This brief covers 18 hydrogen interstitials. Their defect formation energy and maximum gap near the Fermi level were calculated with PBE, run in GPAW.

| crystal | crystal structure | defect | defect formation energy (eV) | max. gap near the Fermi level (eV) |
|---|---|---|---|---|
| Cs4PtIrF12 | P-3m1 | H interstitial, cell of 37 atoms | 0.0 | 0.4 |
| ScAlGa4As6 | Cm | H interstitial, cell of 37 atoms | 0.8 | 0.5 |
| Ga2Se3 | Cc | H interstitial, cell of 31 atoms | 1.2 | 1.0 |
| GeO2 | P4_12_12 | H interstitial, cell of 25 atoms | 1.2 | 2.8 |
| Ge2TeS | Cm | H interstitial, cell of 37 atoms | 1.2 | 0.6 |
| NiF2 | P4_2/mnm | H interstitial, cell of 25 atoms | 1.3 | 1.1 |
| Ag4Br3Cl | Pm-3m | H interstitial, cell of 33 atoms | 1.4 | 1.0 |
| SiGe | C2/m | H interstitial, cell of 37 atoms | 1.4 | 0.2 |
| InAlN2 | Pmn2_1 | H interstitial, cell of 33 atoms | 1.5 | 1.0 |
| InP | zinc blende | H interstitial, cell of 33 atoms | 1.7 | 0.5 |
| MgZn3Te4 | P-43m | H interstitial, cell of 33 atoms | 1.7 | 1.0 |
| AlAs | wurtzite | H interstitial, cell of 37 atoms | 1.8 | 1.5 |
| Al6AsP5 | Pmm2 | H interstitial, cell of 25 atoms | 1.9 | 0.9 |
| BaSr3F8 | Pm-3m | H interstitial, cell of 25 atoms | 2.4 | 3.5 |
| PbClF | P4/nmm | H interstitial, cell of 25 atoms | 2.7 | 3.4 |
| Mg5Zn2O7 | C2/m | H interstitial, cell of 29 atoms | 3.0 | 2.5 |
| Si3N4 | P31c | H interstitial, cell of 29 atoms | 3.9 | 4.3 |
| BN | wurtzite | H interstitial, cell of 37 atoms | 5.3 | 3.1 |

Values of maximum gap near the Fermi level range from 0.2 eV for the H interstitial in SiGe to 4.3 eV for the H interstitial in Si3N4. As a tendency, a larger maximum gap near the Fermi level goes with a higher defect formation energy. The H interstitial in GeO2 and the H interstitial in Al6AsP5 run against this: the H interstitial in GeO2 has the larger maximum gap near the Fermi level (2.8 eV against 0.9 eV), yet its defect formation energy is lower, 1.2 eV against 1.9 eV. Only neutral defects are considered, with atoms exchanged with the pure elements.